The values in this table are elastic constant C44 and bulk modulus for 16 crystals of three elements, calculated in UPET 0.3.1 at the PET-MAD-S 1.6 level. Keep in mind that the average atomic mass is simply worked out from the formula and involves no calculation of the crystal.

```
crystal          structure  C44 (GPa)  bulk modulus (GPa)  mean atomic mass (u)
MoPbO3    cubic perovskite       48.1              197.80                    70
HfTa3C4             P4/mmm       97.2              245.49                    96
TiNbC2              P4/mmm      145.0              246.36                    41
Ga2CS                  R3m       39.4               93.58                    46
CsScCl3   cubic perovskite       16.8               37.70                    57
Ti2AlRu               P3m1       41.8              124.82                    56
TiCu4Ag              F-43m       78.9              132.50                    68
K5ICl4              P4/mmm        5.5               15.14                    46
Ti3PtS8               R-3m       20.6               50.15                    50
Al4CuPt               R-3m       47.0              107.42                    61
CaBe2N2              P-3m1      157.1              158.17                    17
Si3Ge3N8                R3      116.5              243.66                    30
Sc2BN3              I4/mmm       67.2              124.81                    24
NaGaTe2             I4/mcm       12.0               25.48                    87
Sc2CN               P4/mmm      135.8              169.30                    29
YAlN2                 P3m1       35.7              137.96                    36
```

The elastic constant C44 and the bulk modulus broadly move together here. A higher elastic constant C44 usually means a higher bulk modulus, though not in every case. CaBe2N2 goes against this. Its elastic constant C44 is higher than that of HfTa3C4 (157.1 GPa against 97.2 GPa), yet its bulk modulus is lower (158.17 GPa against 245.49 GPa). Looking at the bulk modulus, the range runs from 15.14 GPa for K5ICl4 up to 246.36 GPa for TiNbC2.